Crystals that contain selenium: band gaps

Using rev-vdW-DF2 in CP2K, we calculated the band gaps of 8 crystals that contain selenium, and the results are listed below. The geometries come from an earlier relaxation with PBEsol. For mean atomic mass, the formula is all that is needed, so this column is not a calculated property.

```
crystal            band gap (eV)  mean atomic mass (u)
ZrHfSe4 (R-3m)               0.0                 97.60
Cd6Te3Se2S (C2/m)            0.0                103.94
InAgSe2 (I-42d)              0.0                 95.16
Ga2Se3 (Cc)                  1.0                 75.27
LiInSe2 (I-42d)              1.6                 69.93
KInSe2 (I-42d)               1.3                 77.97
InTlSe2 (I4/mcm)             0.4                119.29
Cd2SeS (R3m)                 0.6                 83.96
```

Crystals with a larger band gap tend to have a lower mean atomic mass, though there are exceptions. Exceptions exist. For InTlSe2, the band gap is 0.4 eV and the mean atomic mass 119.29 u, for ZrHfSe4 they are 0.0 eV and 97.60 u, so the band gap of InTlSe2 is larger while its mean atomic mass is higher.